Minimum optical phonon frequency, formation energy, mean nearest-neighbour distance and maximum zone-centre phonon frequency without LO shift of crystals that contain scandium

For 15 crystals that contain scandium, the minimum optical phonon frequency, formation energy, mean nearest-neighbour distance and maximum zone-centre phonon frequency without LO shift were calculated with PET-MAD-S 1.6 using UPET and are given below.

```
crystal        structure  min. optical phonon at Γ (cm⁻¹)  formation energy (eV/atom)  mean nearest-neighbour distance (Å)  max. phonon at Γ, no LO shift (cm⁻¹)
ScAl3N4            Pm-3m                            275.5                       -1.52                                2.091                                   722
ScAl2        cubic Laves                            195.4                       -0.54                                2.817                                   466
NaScSn      half-Heusler                            109.7                        0.13                                2.924                                   255
YSc2Al2N5           R-3m                            104.3                       -1.75                                2.173                                   737
ScInSn      half-Heusler                             99.3                       -0.01                                2.949                                   168
Sc2CuSn            F-43m                             86.8                       -0.06                                2.931                                   211
LaSc3              Fm-3m                             72.3                        0.11                                3.290                                   169
Sc4GaN5             I4/m                             71.6                       -1.79                                2.196                                   576
ScGaTe2H2           Pmm2                            -68.5                       -0.35                                2.226                                  1514
RbScF4            P4/mbm                            -72.9                       -3.90                                2.174                                   596
YSc2GaN4            C2/m                            -96.3                       -1.57                                2.214                                   642
LiScI2N2          P2_1/c                           -114.3                       -0.94                                2.160                                  1885
ScGa2In3N6            C2                           -132.4                       -0.34                                2.174                                   648
Li3ScCl4F2        I4/mmm                           -138.4                       -2.58                                2.166                                   849
Sc2InB2N5           Immm                           -614.1                       -0.16                                1.890                                   817
```

A general tendency is observed for the maximum zone-centre phonon frequency without LO shift to fall as the mean nearest-neighbour distance rises. One departure is seen for ScGaTe2H2, whose mean nearest-neighbour distance of 2.226 Å is larger than the 2.091 Å of ScAl3N4, while its maximum zone-centre phonon frequency without LO shift of 1514 cm⁻¹ is higher than the 722 cm⁻¹ of ScAl3N4. Although the mean nearest-neighbour distance is almost equal for Sc4GaN5 (2.196 Å) and LiScI2N2 (2.160 Å), the maximum zone-centre phonon frequency without LO shift differs markedly, being 576 cm⁻¹ and 1885 cm⁻¹ respectively. Among the crystals listed, LaSc3 has the largest mean nearest-neighbour distance, at 3.290 Å, and Sc2InB2N5 the smallest, at 1.890 Å. Imaginary phonon frequencies are listed in the table as negative values. Their presence shows that the structure is not stable in the given form.